VASP calculations at the PBE level provide the net spin moments per atom listed here for 10 crystals that contain nickel. The crystal structures had been relaxed with PBEsol before these calculations. Unlike the other columns, the mean atomic mass comes directly from the formula.

| crystal | net moment per atom (μB) | mean atomic mass (u) |
|---|---|---|
| Fe4Co6NiPt (Fmm2) | 1.74 | 69 |
| FeCoNi (P3m1) | 1.57 | 58 |
| MnFe2Ni5Pt4 (Pmmm) | 1.18 | 103 |
| Co2NiCu (R-3m) | 0.94 | 60 |
| CoNiCu2 (Imm2) | 0.49 | 61 |
| YCoNi4 (Cmmm) | 0.44 | 64 |
| Ni3Cu (R-3m) | 0.38 | 60 |
| Al3Co2Ni2 (R-3m) | 0.37 | 45 |
| LiNiO2 (C2/m) | 0.25 | 24 |
| Ni8CN (P4/mmm) | 0.16 | 50 |

Where the net spin moment per atom is larger, the mean atomic mass tends to be higher too. Not every pair follows this. For FeCoNi, the net spin moment per atom is larger than for YCoNi4 (1.57 μB against 0.44 μB), but the mean atomic mass is lower (58 u against 64 u). Of all entries, Fe4Co6NiPt has the largest net spin moment per atom, at 1.74 μB, and Ni8CN the smallest, at 0.16 μB. Averaged over the 3 crystals that contain iron, the net spin moment per atom is 1.50 μB. For the rest it is 0.43 μB.